The table lists the band gaps of 13 crystals of space group R-3m that contain selenium, calculated with HSE06+D3 in VASP. The formula alone determines the mean atomic mass given in the table.

| crystal | mean atomic mass (u) | band gap (eV) |
|---|---|---|
| ZrSe2 | 83 | 0.9 |
| GaSe | 74 | 1.8 |
| Bi2Te2Se | 150 | 0.6 |
| InSe | 97 | 1.2 |
| MgGa2Se4 | 69 | 1.3 |
| Bi2Se2S | 122 | 0.9 |
| Sb2Te2Se | 116 | 0.3 |
| P2Te2Se | 79 | 0.5 |
| HfSe2 | 112 | 1.1 |
| MgSc2Se4 | 61 | 2.4 |
| As2Te2Se | 97 | 0.8 |
| MgAl2Se4 | 56 | 2.2 |
| Sb2TeSe2 | 106 | 0.8 |

Band gap ranges from 0.3 eV for Sb2Te2Se to 2.4 eV for MgSc2Se4. Where the band gap is larger, the mean atomic mass is mostly lower. The tendency fails for HfSe2 and P2Te2Se. Although HfSe2 has the larger band gap (1.1 eV against 0.5 eV), its mean atomic mass is higher (112 u against 79 u). The series P2Te2Se 0.5 eV, As2Te2Se 0.8 eV, Sb2Te2Se 0.3 eV, Bi2Te2Se 0.6 eV changes one element down a group, but the band gap does not move consistently.